**Density of states near the Fermi level and work function of films with (11-20) faces**

Calculations with PBE in CP2K give the density of states near the Fermi level and work function of the 15 films with (11-20) faces listed here. The crystal structures had been relaxed with LDA before these calculations.

```
crystal            crystal structure                     film  DOS within 0.2 eV of the Fermi level (states/eV per atom)  work function (eV)
YTaC2(11-20)                    R-3m                    9.7 Å                                                      0.253                 3.2
Ba3Sr2Si10(11-20)                  –  10 Å, Sr at the surface                                                      0.326                 3.7
V2CO(11-20)                     R-3m                    8.7 Å                                                      0.632                 3.9
HfTaN2(11-20)                  P-6m2                    4.5 Å                                                      0.697                 3.9
TaNbC2(11-20)                  P-6m2                    4.5 Å                                                      0.581                 4.0
TiTaNbC3(11-20)                 P3m1                    6.2 Å                                                      0.458                 4.0
AuSn(11-20)                NiAs type                    4.3 Å                                                      0.439                 4.1
ZnCu3(11-20)                    R-3m                    3.8 Å                                                      0.318                 4.1
WMo2C3(11-20)                  P-6m2                    4.3 Å                                                      0.671                 4.2
TaNbN2(11-20)                  P-6m2                    7.3 Å                                                      0.485                 4.3
MoN(11-20)                  P6_3/mmc                    7.0 Å                                                      0.591                 4.3
CoPdO2(11-20)                   R-3m                    8.4 Å                                                      0.463                 4.5
CrCuSe2(11-20)                   R3m                    5.5 Å                                                      0.407                 4.8
CoNiSi4(11-20)                  R-3m                    5.6 Å                                                      0.571                 5.0
VBC(11-20)                     P-6m2                    5.5 Å                                                      0.565                 5.0
```

Knowing the work function of a crystal in this table says little about its density of states near the Fermi level. A mean density of states near the Fermi level of 0.591 states/eV per atom is found for the 3 crystals that contain nitrogen, against 0.474 states/eV per atom for all other entries. The density of states near the Fermi level ranges from 0.253 states/eV per atom for YTaC2(11-20) to 0.697 states/eV per atom for HfTaN2(11-20).